The lattice parameter c, density of states near the Fermi level and mean nearest-neighbour distance of crystals of space group P4/nmm that contain carbon

We calculated the lattice parameter c, density of states near the Fermi level and mean nearest-neighbour distance of 7 crystals of space group P4/nmm that contain carbon using PBE as implemented in VASP 6.6.1. The table below collects the values. The column of mean atomic masses derived from the formulas, not from the calculations.

```
crystal  c (Å)  DOS within 0.2 eV of the Fermi level (states/eV per atom)  mean atomic mass (u)  mean nearest-neighbour distance (Å)
Nb2CN    8.951                                                      0.432                    53                               2.2073
ScHgC2   9.888                                                      0.412                    67                               1.8428
ScPdC2   7.454                                                      0.390                    44                               1.7800
Ta2CN    8.942                                                      0.359                    97                               2.2008
ScAuC2   7.910                                                      0.344                    66                               1.8171
ScAgC2   7.940                                                      0.219                    44                               1.8098
LiScC2   7.732                                                      0.219                    19                               1.7721
```

No crystal in the table exceeded the mean nearest-neighbour distance of Nb2CN, which came to 2.2073 Å, and none fell below the 1.7721 Å of LiScC2. Crystals with a larger mean nearest-neighbour distance mostly had a larger lattice parameter c as well. Not every pair followed this tendency. Nb2CN had the larger mean nearest-neighbour distance (2.2073 Å against 1.8428 Å for ScHgC2), yet its lattice parameter c was smaller: 8.951 Å against 9.888 Å.